# Table of volume per atom and minimum direct gap for crystals of space group P2/m

This table summarises the volume per atom and minimum direct gap of 11 crystals of space group P2/m. Each value comes from a PBEsol calculation run in VASP.

| crystal | volume per atom (Å³) | minimum direct gap (eV) |
|---|---|---|
| Mg7ZnO8 | 9.38 | 3.749 |
| Mg4GeSnO8 | 10.45 | 3.091 |
| Sc2GaInN4 | 11.13 | 1.792 |
| Ti3GeO8 | 10.14 | 1.573 |
| Ge3SnO8 | 10.10 | 1.173 |
| BaCaMg4As4 | 24.79 | 1.097 |
| BaCaMg4Sb4 | 29.83 | 0.777 |
| Cd4SiSnO8 | 11.85 | 0.711 |
| GaAlP2 | 20.62 | 0.638 |
| BaCaMg4Bi4 | 31.45 | 0.414 |
| YScGaInN4 | 12.06 | 0.266 |

Of the crystals listed, Mg7ZnO8 has the largest minimum direct gap (3.749 eV) and YScGaInN4 the smallest (0.266 eV). The volume per atom and the minimum direct gap broadly move in opposite directions: crystals with a larger volume per atom mostly show a smaller minimum direct gap.

For BaCaMg4Sb4 and YScGaInN4 the pattern is reversed: BaCaMg4Sb4 has the larger volume per atom (29.83 Å³ vs 12.06 Å³) but the larger minimum direct gap (0.777 eV vs 0.266 eV). In the series BaCaMg4As4 1.097 eV, BaCaMg4Sb4 0.777 eV, BaCaMg4Bi4 0.414 eV, where only one element changes down a group, the minimum direct gap falls at every step.